Here we look at 7 crystals that contain tellurium. The table shows their maximum atomic spin moments. We calculated these values with PBEsol, using Quantum ESPRESSO 7.5. The mean atomic mass was not computed by the program. It is simply worked out from the formula.

```
crystal            mean atomic mass (u)  max. spin moment of an atom (μB)
MnZnCdTe3 (Imm2)                 102.59                             4.212
MnCd2Te2Se (Imm2)                102.32                             4.160
MgMnTe2 (Cm)                      83.61                             4.135
Mn2FeTe3 (R-3c)                   91.42                             2.994
Fe2Te3 (P-31c)                    98.90                             2.143
Ni3TeO6 (R3)                      39.97                             1.462
CoTe2 (Pnnm)                     104.71                             0.294
```

The maximum atomic spin moment is largest for MnZnCdTe3. Its value is 4.212 μB. The maximum atomic spin moment is smallest for CoTe2. Its value is 0.294 μB. Sorting the crystals by mean atomic mass does not sort them by maximum atomic spin moment. No clear link between the two appears here. Let us compare averages. The 4 crystals that contain manganese have a mean maximum atomic spin moment of 3.875 μB. The rest have a mean maximum atomic spin moment of 1.300 μB.